## The longitudinal speed of sound and volume per atom of crystals that contain oxygen

The table covers 12 crystals that contain oxygen. Its columns give the longitudinal speed of sound and volume per atom. Every value comes from a calculation with rev-vdW-DF2 in CP2K.

```
crystal,structure,longitudinal speed of sound (km/s),volume per atom (Å³)
Li2NiO2,Immm,6.708,9.447
GeO2,rutile,7.937,9.789
Li2PtO2,Immm,4.536,10.757
CaGeO3,cubic perovskite,8.095,10.885
SrTaO3,cubic perovskite,6.208,13.087
CeO2,fluorite,6.078,13.588
WO3,ReO3 type,7.686,13.727
SiO2,P6_222,8.999,13.809
WO3,P4/nmm,6.636,13.911
SrSnO3,cubic perovskite,6.488,14.001
CaO,rock salt,8.053,14.001
SrZrO3,cubic perovskite,7.412,14.493
```

Knowing the volume per atom of a crystal in this table says little about its longitudinal speed of sound. SiO2 has the highest longitudinal speed of sound in the table, at 8.999 km/s. Li2PtO2 has the lowest, at 4.536 km/s. Compare SiO2 and WO3 (P4/nmm). Their volume per atom is close, at 13.809 Å³ and 13.911 Å³. Their longitudinal speed of sound is far apart, at 8.999 km/s and 6.636 km/s.